Minimum direct gaps: results for crystals that contain gallium

For 8 crystals that contain gallium, we calculated minimum direct gaps with rSCAN in VASP. The results are in the table. Geometries were taken from an earlier relaxation with PBE. Unlike the other columns, the mean atomic mass follows directly from the formula.

| crystal | structure | mean atomic mass (u) | minimum direct gap (eV) |
|---|---|---|---|
| ScGaN2 | P3m1 | 36 | 2.6 |
| AlGaCu2O4 | P-3m1 | 36 | 2.4 |
| AlGa2InO6 | Cm | 38 | 2.8 |
| GaInCu2O4 | P-3m1 | 47 | 1.3 |
| GaCuSeS | I2_12_12_1 | 61 | 0.6 |
| Ga4InAs4P | Cm | 72 | 0.5 |
| AlGa2SbAs2 | Imm2 | 73 | 0.5 |
| AlGa2InSb4 | Pm | 96 | 0.3 |

Of all crystals here, AlGa2InO6 has the largest minimum direct gap (2.8 eV) and AlGa2InSb4 the smallest minimum direct gap (0.3 eV). A higher mean atomic mass tends to go with a smaller minimum direct gap. The trend fails for AlGa2InO6 and AlGaCu2O4. AlGa2InO6 has the higher mean atomic mass of the two, 38 u against 36 u. Still, its minimum direct gap is larger, at 2.8 eV against 2.4 eV. The mean minimum direct gap is 2.2 eV for the 3 crystals that contain oxygen and 0.9 eV for the rest.